## Computed mean nearest-neighbour distance and density for crystals of space group C2

Calculations with PBEsol in GPAW have now been completed for 7 crystals of space group C2, and the table presents the resulting mean nearest-neighbour distance and density.

| crystal | mean nearest-neighbour distance (Å) | density (g/cm³) |
|---|---|---|
| TeSe5 | 2.487 | 5.75 |
| ZnAlInTe2S2 | 2.417 | 4.67 |
| Al3GaRu2 | 2.566 | 7.08 |
| In4B2Sb3As3 | 2.334 | 6.02 |
| V4Pd5Pt3 | 2.654 | 13.05 |
| Pd7PtMo4 | 2.708 | 12.56 |
| HfNiSi2Ge2 | 2.586 | 7.94 |

Of the crystals in the table, V4Pd5Pt3 has the highest density, at 13.05 g/cm³, and ZnAlInTe2S2 the lowest, at 4.67 g/cm³. A larger mean nearest-neighbour distance is, for the most part, accompanied by a higher density. The comparison of TeSe5 with In4B2Sb3As3 runs against this tendency. Although the mean nearest-neighbour distance of TeSe5 is larger, at 2.487 Å compared with 2.334 Å, its density of 5.75 g/cm³ is lower than the 6.02 g/cm³ of In4B2Sb3As3.

Whether every one of these crystals can be prepared is not shown by calculations of this kind, and some exist only on paper.